### Work function and density of states near the Fermi level for a set of films that contain tungsten

The work function and density of states near the Fermi level in the following table were computed in GPAW with LDA, for 15 films that contain tungsten. The crystal structures were relaxed beforehand with a different method, PBEsol.

```json
[
  {"crystal": "In3W2(110)", "crystal structure": "–", "film": "13 Å, W at the surface", "work function (eV)": 5.3, "DOS within 0.2 eV of the Fermi level (states/eV per atom)": 1.153},
  {"crystal": "W5Si5Ge3C2(100)", "crystal structure": "–", "film": "8 Å, C at the surface", "work function (eV)": 5.0, "DOS within 0.2 eV of the Fermi level (states/eV per atom)": 0.467},
  {"crystal": "Nb3W3Si8As4(001)", "crystal structure": "–", "film": "12 Å, As at the surface", "work function (eV)": 5.0, "DOS within 0.2 eV of the Fermi level (states/eV per atom)": 0.460},
  {"crystal": "NbW2Mo(010)", "crystal structure": "–", "film": "9 Å, Nb at the surface", "work function (eV)": 4.9, "DOS within 0.2 eV of the Fermi level (states/eV per atom)": 0.710},
  {"crystal": "Nb2WMo(010)", "crystal structure": "Cmmm", "film": "4.5 Å", "work function (eV)": 4.8, "DOS within 0.2 eV of the Fermi level (states/eV per atom)": 1.059},
  {"crystal": "TaWSi2Ge2(010)", "crystal structure": "Amm2", "film": "4.6 Å", "work function (eV)": 4.8, "DOS within 0.2 eV of the Fermi level (states/eV per atom)": 0.852},
  {"crystal": "W3SeO5(110)", "crystal structure": "–", "film": "10 Å, Se at the surface", "work function (eV)": 4.7, "DOS within 0.2 eV of the Fermi level (states/eV per atom)": 0.408},
  {"crystal": "TiWSi2Ge2(100)", "crystal structure": "C2", "film": "8.3 Å", "work function (eV)": 4.7, "DOS within 0.2 eV of the Fermi level (states/eV per atom)": 0.557},
  {"crystal": "Ta2W5Si5Ge3(100)", "crystal structure": "–", "film": "8 Å, Ta at the surface", "work function (eV)": 4.6, "DOS within 0.2 eV of the Fermi level (states/eV per atom)": 0.693},
  {"crystal": "W3Si4Ge2(010)", "crystal structure": "Fmm2", "film": "6.9 Å", "work function (eV)": 4.6, "DOS within 0.2 eV of the Fermi level (states/eV per atom)": 0.716},
  {"crystal": "TiRu2WGe2(001)", "crystal structure": "–", "film": "12 Å, W at the surface", "work function (eV)": 4.4, "DOS within 0.2 eV of the Fermi level (states/eV per atom)": 0.812},
  {"crystal": "W2Mo(001)", "crystal structure": "I4/mmm", "film": "18.9 Å", "work function (eV)": 4.4, "DOS within 0.2 eV of the Fermi level (states/eV per atom)": 0.804},
  {"crystal": "TaW6(001)", "crystal structure": "C2/m", "film": "7.0 Å", "work function (eV)": 4.3, "DOS within 0.2 eV of the Fermi level (states/eV per atom)": 0.788},
  {"crystal": "TaW(100)", "crystal structure": "–", "film": "10 Å, Ta at the surface", "work function (eV)": 4.3, "DOS within 0.2 eV of the Fermi level (states/eV per atom)": 1.237},
  {"crystal": "HfWO4(010)", "crystal structure": "Cmmm", "film": "13.9 Å", "work function (eV)": 4.2, "DOS within 0.2 eV of the Fermi level (states/eV per atom)": 0.722}
]
```

I don't see a clear connection between the work function and the density of states near the Fermi level in these results. The work function ranges from 4.2 eV for HfWO4(010) to 5.3 eV for In3W2(110).